**Transverse speed of sound, longitudinal speed of sound and formation energy across a set of crystals that contain gallium**

For 8 crystals that contain gallium, the table gives the transverse speed of sound, longitudinal speed of sound and formation energy obtained from SevenNet-0 calculations in SevenNet.

```
crystal,structure,transverse speed of sound (km/s),longitudinal speed of sound (km/s),formation energy (eV/atom)
Sc2Al2GaP5,Imm2,2.5,5.996,-0.706
Ga2In2SiO8,C2/m,3.3,6.545,-1.905
Al2Ga2SiO8,C2/m,4.5,8.168,-2.503
Ga2CuAgTe2Se2,C2,1.5,3.323,-0.373
Al3GaSb2As2,Pm,2.2,4.358,-0.302
CsKGaAgF6,F-43m,1.4,3.525,-2.422
GaIn2As2P,I-4m2,2.2,4.077,-0.259
GaInAsP,I2_12_12_1,2.3,4.360,-0.295
```

Of all entries, Al2Ga2SiO8 shows the highest longitudinal speed of sound and Ga2CuAgTe2Se2 the lowest, with 8.168 km/s and 3.323 km/s respectively. Crystals with a higher transverse speed of sound mostly have a higher longitudinal speed of sound as well. An exception is Ga2CuAgTe2Se2 against CsKGaAgF6: Ga2CuAgTe2Se2 has the higher transverse speed of sound of the two (1.5 km/s against 1.4 km/s), yet its longitudinal speed of sound of 3.323 km/s is lower than that of CsKGaAgF6 (3.525 km/s). Averaged over the 3 crystals that contain aluminium, the longitudinal speed of sound comes to 6.174 km/s. For the others the mean is 4.366 km/s.